For 15 crystals that contain aluminium, the volume per atom and minimum direct gap were computed with PBEsol. The program used was VASP. The table summarises the results. The column of mean atomic masses requires no calculation of this kind, since it is determined by the formula alone.

\begin{tabular}{lrrrr}
\hline
crystal & structure & mean atomic mass (u) & volume per atom (Å³) & minimum direct gap (eV) \\
\hline
AlIn3As2P2 & C2 & 72.90 & 25.318 & 0.65 \\
AlGaSbAs & I2\_12\_12\_1 & 73.35 & 25.702 & 0.70 \\
Al4Sb3P & P-4m2 & 63.02 & 26.861 & 0.72 \\
AlBiO4 & P6\_3mc & 49.99 & 25.805 & 0.76 \\
AlGa3As3P & Amm2 & 61.49 & 22.076 & 0.87 \\
AlGa2In2N5 & R-3m & 46.61 & 10.443 & 1.29 \\
Sc4Al3N7 & R3m & 25.63 & 9.965 & 1.30 \\
Al3Ga2P5 & Imm2 & 37.53 & 20.335 & 1.55 \\
ScAl2InN4 & Imma & 33.72 & 10.197 & 1.85 \\
Al2GaInO6 & P-6m2 & 33.45 & 10.894 & 2.03 \\
ScAl2BN4 & P3m1 & 20.72 & 10.273 & 2.31 \\
Al4CN2O & I-42m & 20.49 & 10.851 & 2.40 \\
Sc3Al2InN6 & P31m & 32.31 & 12.940 & 2.44 \\
GaAl3N4 & Pmn2\_1 & 25.84 & 10.687 & 3.34 \\
MgAlGaO4 & Imma & 26.43 & 9.983 & 3.90 \\
\hline
\end{tabular}

There is a general tendency for the volume per atom to be larger where the mean atomic mass is higher. The tendency does not hold for every pair. Compare AlGa2In2N5 and Sc3Al2InN6: AlGa2In2N5 has the higher mean atomic mass (46.61 u against 32.31 u), while its volume per atom is smaller (10.443 Å³ against 12.940 Å³). Of the crystals in the table, Al4Sb3P has the largest volume per atom, 26.861 Å³, and Sc4Al3N7 has the smallest, 9.965 Å³. It is useful to divide the table into two groups. For the 3 crystals that contain arsenic, the mean volume per atom is 24.365 Å³. For the other crystals it is 14.103 Å³.